**Calculated density and volume per atom of crystals of space group R32 that contain antimony**

This entry records calculated density and volume per atom for 6 crystals of space group R32 that contain antimony. All values were obtained with PET-OMat-S as implemented in UPET.

| crystal | density (g/cm³) | volume per atom (Å³) |
|---|---|---|
| K3Zn2HgSb3 | 4.403 | 34.11 |
| K3ZnHg2Sb3 | 4.944 | 35.42 |
| Zn5Sb | 6.343 | 19.58 |
| Ba2SrPt3Sb3 | 8.214 | 29.49 |
| Ta3Nb3Sb2 | 11.762 | 18.80 |
| Au5Sb | 15.976 | 19.17 |

On the whole, the volume per atom is smaller where the density is higher, though the tendency is not strict. K3ZnHg2Sb3 and K3Zn2HgSb3 run against this tendency. K3ZnHg2Sb3 has the higher density of the two (4.944 g/cm³ against 4.403 g/cm³), yet its volume per atom is larger (35.42 Å³ against 34.11 Å³). The mean atomic mass of K3ZnHg2Sb3 is 105 u, whereas that of K3Zn2HgSb3 is 90 u. This difference accounts for K3ZnHg2Sb3 being the denser crystal, even though its volume per atom is larger. The largest volume per atom in the table belongs to K3ZnHg2Sb3, at 35.42 Å³. The smallest belongs to Ta3Nb3Sb2, at 18.80 Å³.